For this exercise we calculated the elastic constant C13 and transverse speed of sound of 10 crystals that contain oxygen with SevenNet-l3i5, using SevenNet 0.13.0, and collected the results in the table. The column with the mean atomic mass comes straight from the formula, not from the calculations.

| crystal | mean atomic mass (u) | C13 (GPa) | transverse speed of sound (km/s) |
|---|---|---|---|
| Al4CN2O (I-42m) | 20.49 | 133.1 | 5.323 |
| TiAl3O6 (R3) | 22.48 | 129.8 | 5.166 |
| ScSbO4 (I-4) | 38.45 | 15.8 | 2.066 |
| GaSbO4 (P3_121) | 42.58 | 13.2 | 1.684 |
| CaZnSn2O6 (R3) | 43.89 | 58.4 | 2.773 |
| AlIn2Cu3O6 (P-3m1) | 45.27 | 107.9 | 2.654 |
| TiFe2BiO6 (R3) | 46.45 | 89.5 | 2.213 |
| BaTiO3 (R3m) | 46.64 | 27.2 | 2.537 |
| RbNb4O5F (P4/mmm) | 50.55 | 60.3 | 3.492 |
| Lu2O3 (P-4m2) | 79.59 | 60.2 | 2.200 |

In most cases, the crystal with the higher transverse speed of sound also has the higher elastic constant C13. The tendency does not hold for CaZnSn2O6 and TiFe2BiO6. The transverse speed of sound of CaZnSn2O6 is higher, 2.773 km/s against 2.213 km/s, but its elastic constant C13, 58.4 GPa, is lower than that of TiFe2BiO6, 89.5 GPa.

The elastic constant C13 ranges from 13.2 GPa for GaSbO4 to 133.1 GPa for Al4CN2O. If we take only the 3 crystals that contain aluminium, we find a mean elastic constant C13 of 123.6 GPa, compared with 46.4 GPa for all others.